### Films that contain germanium: work function and density of states near the Fermi level

This table lists 10 films that contain germanium with their work function and density of states near the Fermi level. All values were calculated with LDA in SIESTA 5.4.2. Before these calculations, the crystal structures had been relaxed with PBEsol.

```
crystal	crystal structure	film	work function (eV)	DOS within 0.2 eV of the Fermi level (states/eV per atom)
NbGe2(0001)	P6_222	4.5 Å	4.396	0.70
GeSn2C(100)	Pmn2_1	5.8 Å	4.515	0.65
ZrPtGe2(100)	Pmn2_1	4.1 Å	4.563	0.52
ZrTiSi2Ge2(100)	C2	8.7 Å	4.086	0.52
Nb2GeAsP2(100)	–	8 Å, Ge at the surface	4.074	0.51
Ca5Ge2C3O5(100)	–	9 Å, Ge at the surface	3.940	0.48
PtGe(010)	Pnma	5.5 Å	4.912	0.46
Li2AgGe(110)	Heusler	4.4 Å	3.084	0.46
CoNiSiGe(010)	Pmc2_1	11.6 Å	4.339	0.37
Si2GeC(11-20)	R3m	8.4 Å	4.546	0.29
```

As far as this table goes, work function does not follow density of states near the Fermi level in any clear way. Of all entries, PtGe(010) has the largest work function (4.912 eV) and Li2AgGe(110) the smallest (3.084 eV).